The following values are calculated, not measured: shear modulus, elastic constant C12, elastic constant C44 and elastic constant C13 for 16 crystals that contain silicon, obtained with rigid-ion Morse in LAMMPS 22 Jul 2025. As a caveat, the calculations do not demonstrate that all of these crystals can be produced. Some of them have so far been described only on paper.

```
crystal        structure  shear modulus (GPa)  C12 (GPa)  C44 (GPa)  C13 (GPa)
SnSiO4             I-4m2                39.22        148         11     157.22
TiSiO4              R-3m                35.07         75         28      74.77
SiGeSn2O8          P-4m2                21.71         64         34      87.72
TiSi2SnO8          P-4m2                25.99         62         36      93.12
Ba6SiSnO10         I-42m                31.97         31         41      44.27
BaSi3GeO9          P-6c2                58.40         58         44      79.99
SiO2                 R32                23.46         35         45      70.90
SiO2              P3_221                40.75          9         49      11.80
SiO2              P3_121                40.80          9         49      11.76
ZrSiGeSnO8           I-4                87.80        248         60     111.57
Mg4SiGeO8            I-4                33.19         91         61     113.14
SiGeSn2O8          I-4m2                74.44        175         61     128.00
Mg3ZnSi2O8         P-3m1                46.97         88         68      67.30
Zr2SiGeO8          I-4m2                97.81        137         75     135.26
TiSi2SnO8          I-4m2                85.30        200         89     144.46
Zn4SiGeSn2O12         R3               101.86        141         96     134.81
```

The highest shear modulus in the table belongs to Zn4SiGeSn2O12 (101.86 GPa), and the lowest to SiGeSn2O8 (P-4m2) (21.71 GPa). As a rule, though not without exceptions, a higher elastic constant C44 goes together with a higher shear modulus in this table. An exception is Mg4SiGeO8: its elastic constant C44 (61 GPa) is higher than that of BaSi3GeO9 (44 GPa), yet its shear modulus (33.19 GPa) is lower than that of BaSi3GeO9 (58.40 GPa). A mean shear modulus of 67.89 GPa is found for the 7 crystals that contain germanium, compared with 41.06 GPa for the remainder. ZrSiGeSnO8 and Mg4SiGeO8 have nearly the same elastic constant C44 (60 GPa and 61 GPa), but clearly different shear moduli (87.80 GPa and 33.19 GPa).